The table lists the density, lattice parameter a and band gap of 9 crystals of space group P3_121 that contain oxygen. We calculate all values with PBEsol in GPAW.

```
crystal  density (g/cm³)  a (Å)  band gap (eV)
BaCoO2               5.9  5.719            0.0
In2O3                7.6  5.353            0.3
BaZnO2               5.9  5.864            2.4
BaHgO2               7.9  6.021            2.5
InPO4                4.1  4.983            3.2
AlNO4                3.0  4.412            5.5
AlPO4                2.6  4.979            5.7
CO2                  3.4  4.022            6.1
B2O3                 2.5  4.346            6.4
```

The table spans density values between 2.5 g/cm³, for B2O3, and 7.9 g/cm³, for BaHgO2. A larger lattice parameter a mostly goes with a higher density in this set. One exception is AlPO4: its lattice parameter a is larger than that of CO2 (4.979 Å against 4.022 Å), yet its density is lower (2.6 g/cm³ against 3.4 g/cm³).